The electron mean free path at 300 K and c-axis product of resistivity and mean free path listed here for 8 crystals of space group R-3m that contain platinum are calculated values. We obtained them with PBEsol in the unnamed plane-wave code.

```
crystal   electron mean free path at 300 K (nm)  c-axis product of resistivity and mean free path (×10⁻¹⁶ Ω m²)
CuPt                                       28.3                                                           14.48
Pt                                          3.6                                                            5.87
Ta2Al3Pt                                    8.5                                                           14.44
PtIr                                        5.9                                                            3.87
AgPt                                       28.4                                                           13.72
AlPt                                       22.6                                                            7.34
AuPt                                       26.2                                                           10.82
CoPtO2                                     56.2                                                        51636.42
```

The largest c-axis product of resistivity and mean free path here is that of CoPtO2, 51636.42 ×10⁻¹⁶ Ω m², and the smallest is that of PtIr, 3.87 ×10⁻¹⁶ Ω m². As a rule, the c-axis product of resistivity and mean free path is larger where the electron mean free path at 300 K is longer. This is a tendency, not a strict law. AuPt and Ta2Al3Pt are an example where the tendency fails: the electron mean free path at 300 K of AuPt is longer (26.2 nm against 8.5 nm), and still its c-axis product of resistivity and mean free path, 10.82 ×10⁻¹⁶ Ω m², is smaller than the 14.44 ×10⁻¹⁶ Ω m² found for Ta2Al3Pt. Down one group of the periodic table, with everything else unchanged, the c-axis product of resistivity and mean free path falls step by step: CuPt 14.48 ×10⁻¹⁶ Ω m², AgPt 13.72 ×10⁻¹⁶ Ω m², AuPt 10.82 ×10⁻¹⁶ Ω m².